Here we give the elastic constant C12 and formation energy of 11 crystals of space group F-43m. The values come from MACE-MPA-0 calculations in MACE.

| crystal | C12 (GPa) | formation energy (eV/atom) |
|---|---|---|
| GaNiPtRe | 252 | 0.1305 |
| MnCoOsSi | 172 | -0.3221 |
| AlNi2Au | 171 | -0.2619 |
| TaVCo4 | 151 | -0.1200 |
| MgAl4PbO8 | 132 | -2.6619 |
| TiNbCu4 | 109 | 0.0450 |
| InAgAu2 | 98 | -0.0880 |
| NiPdRh4S8 | 81 | -0.4405 |
| In2AsP | 51 | -0.2334 |
| Mg4GaRe | 47 | 0.5736 |
| Li2InNi | 46 | -0.2097 |

Of all crystals here, Mg4GaRe has the highest formation energy. Its value is 0.5736 eV/atom. The lowest formation energy belongs to MgAl4PbO8, with -2.6619 eV/atom. We see no clear link between the elastic constant C12 and the formation energy in these data. The calculations say nothing about whether each crystal can be made. Some of them exist only on paper.